# Elastic constant C13, density and Young's modulus of crystals of space group P4/mmm

I calculated the elastic constant C13, density and Young's modulus of 10 crystals of space group P4/mmm with PW91. The program used was SIESTA 5.4.2. The results are collected in the table.

| crystal | C13 (GPa) | density (g/cm³) | Young's modulus (GPa) |
|---|---|---|---|
| InH2F | 9 | 3.565 | 67.5 |
| ScH2F | 9 | 1.792 | 71.3 |
| LaZnPt2 | 103 | 12.552 | 74.9 |
| LuAlIn2 | 41 | 7.961 | 77.8 |
| Cd2SeS | 40 | 6.228 | 86.8 |
| Sc2PCl3 | 11 | 2.743 | 89.2 |
| GaH2F | 7 | 3.137 | 96.8 |
| Al2NiRh | 151 | 6.941 | 209.8 |
| Al2NiRu | 123 | 6.860 | 263.1 |
| ScInN2 | 116 | 6.267 | 278.5 |

When the density is higher, the elastic constant C13 is usually higher too. Comparing LaZnPt2 and Al2NiRh shows an exception. The density is higher for LaZnPt2 (12.552 g/cm³) than for Al2NiRh (6.941 g/cm³). The elastic constant C13, however, is lower for LaZnPt2 (103 GPa) than for Al2NiRh (151 GPa). Cd2SeS has a density of 6.228 g/cm³, and ScInN2 has 6.267 g/cm³. These are nearly the same. Their values of elastic constant C13, 40 GPa and 116 GPa, are clearly different. I split the table into two groups. The 3 crystals that contain fluorine have a mean density of 2.831 g/cm³. For the rest, the mean is 7.079 g/cm³.